## Table of electron affinity, ionisation energy and band gap for films with (100) faces

Using CP2K and PBE+D3(BJ), the electron affinity, ionisation energy and band gap were calculated for 7 films with (100) faces, as listed in the table below. Before these calculations, all structures had been relaxed with PBE.

| crystal | crystal structure | film | electron affinity (eV) | ionisation energy (eV) | band gap (eV) |
|---|---|---|---|---|---|
| GaInN2(100) | Pmn2_1 | 10.2 Å | 4.726 | 5.50 | 0.8 |
| Cs2TeC2SN2(100) | – | 8 Å, Te at the surface | 1.488 | 5.06 | 3.6 |
| ZnGeN2(100) | Pna2_1 | 11.0 Å | 4.484 | 5.53 | 1.0 |
| Al2GaAsN2(100) | P2_1 | 10.3 Å | 3.828 | 5.33 | 1.5 |
| Bi2Se3(100) | Pnma | 11.7 Å | 4.352 | 5.36 | 1.0 |
| Ag2IBr(100) | P4/nmm | 6.4 Å | 4.847 | 5.34 | 0.5 |
| LaLuO3(100) | Pnma | 12.0 Å | 2.133 | 5.23 | 3.1 |

Of all the crystals listed, ZnGeN2(100) comes out with the highest ionisation energy (5.53 eV), while Cs2TeC2SN2(100) has the lowest (5.06 eV). A higher ionisation energy tends to come with a larger electron affinity in this table. ZnGeN2(100) and Ag2IBr(100) go against this: ZnGeN2(100) has an ionisation energy of 5.53 eV and Ag2IBr(100) one of 5.34 eV, but the electron affinity is 4.484 eV for ZnGeN2(100) and 4.847 eV for Ag2IBr(100), so that of ZnGeN2(100) is smaller.